### Computed mean nearest-neighbour distance and formation energy of crystals that contain tin

The table below lists mean nearest-neighbour distance and formation energy for 12 crystals that contain tin. All values were calculated with PBEsol in VASP 6.6.1.

```
crystal                mean nearest-neighbour distance (Å)  formation energy (eV/atom)
Ti2SnO6 (C2)                                          1.82                     -2.4736
SrLa2Sn3O9 (P-3m1)                                    2.20                     -2.2191
SnSiO4 (Fmmm)                                         1.71                     -2.0210
TiSn3Se4S4 (Cm)                                       2.54                     -0.5536
LiPd2Sn2 (P4/nmm)                                     2.73                     -0.3832
CdSn2Pb3Te4Se2 (Cmmm)                                 3.05                     -0.3435
CuPdSn2 (Pmma)                                        2.68                     -0.3004
Ag2HgSnSe2S2 (Cm)                                     2.50                     -0.2179
CuAu2Sn (Pmm2)                                        2.75                     -0.0438
In5Ag4AuSn2 (Cm)                                      2.87                     -0.0361
InNiCuSn (Pmm2)                                       2.60                     -0.0060
AgSn8Sb (C222)                                        2.92                      0.0259
```

CdSn2Pb3Te4Se2 has the largest mean nearest-neighbour distance in the table, at 3.05 Å. SnSiO4 has the smallest, at 1.71 Å. In most cases, a higher formation energy goes with a larger mean nearest-neighbour distance. An exception: InNiCuSn has a higher formation energy than CdSn2Pb3Te4Se2 (-0.0060 eV/atom, -0.3435 eV/atom), but a smaller mean nearest-neighbour distance (2.60 Å, 3.05 Å). The same kind of exception occurs for Ag2HgSnSe2S2 and LiPd2Sn2. Ag2HgSnSe2S2 has the higher formation energy, -0.2179 eV/atom compared with -0.3832 eV/atom. Its mean nearest-neighbour distance, however, is smaller, 2.50 Å compared with 2.73 Å.